Using UPET 0.3.1 with PET-OMat-S, the transverse speed of sound, volume per atom and bulk modulus were calculated for 16 crystals of four elements, and the results are collected in the table below. The mean atomic mass is included for comparison. It is found from the formula rather than from the calculations.

| crystal | transverse speed of sound (km/s) | volume per atom (Å³) | mean atomic mass (u) | bulk modulus (GPa) |
|---|---|---|---|---|
| Sr4Ca4Ge3Sn (Pm) | 2.310 | 32.099 | 71 | 30 |
| Mg2Cd2Te3Se (C2) | 1.690 | 33.502 | 92 | 36 |
| Mg5TeSe2S2 (I-4m2) | 2.295 | 26.671 | 47 | 45 |
| Zn4TeSe2S (Cm) | 2.261 | 24.148 | 72 | 53 |
| Sc2FeBiO6 (Cm) | 2.380 | 17.975 | 45 | 54 |
| Li2FeCoAs2 (P-4m2) | 2.618 | 14.508 | 46 | 64 |
| LaNi2PbS6 (Fm-3m) | 1.434 | 18.979 | 66 | 86 |
| MgVAsP (P-3m1) | 2.940 | 17.005 | 45 | 88 |
| CuAgPdSn (Pmmm) | 1.758 | 16.690 | 99 | 109 |
| NiPdSiGe (Pmm2) | 2.508 | 13.869 | 66 | 138 |
| Ti2TaNbSi8 (Pmm2) | 3.820 | 14.731 | 50 | 143 |
| MgCr4CoO8 (F-43m) | 4.204 | 10.911 | 30 | 168 |
| YSc2InN4 (P1) | 4.410 | 12.739 | 44 | 168 |
| CoW2Si3Ge3 (I4mm) | 2.745 | 14.071 | 81 | 175 |
| Zr2Ti2CN3 (R3m) | 4.845 | 11.097 | 42 | 245 |
| TaW2Mo2C5 (P-6m2) | 4.233 | 10.693 | 80 | 343 |

On the whole, the volume per atom tends to be smaller where the transverse speed of sound is higher. An exception is Sr4Ca4Ge3Sn: its transverse speed of sound is higher than that of LaNi2PbS6 (2.310 km/s against 1.434 km/s), yet its volume per atom is larger (32.099 Å³ against 18.979 Å³). The highest transverse speed of sound is found for Zr2Ti2CN3 and the lowest for LaNi2PbS6, with values of 4.845 km/s and 1.434 km/s. For the crystals that contain sulfur, 3 in total, the mean transverse speed of sound is 1.997 km/s. For the rest it is 3.112 km/s.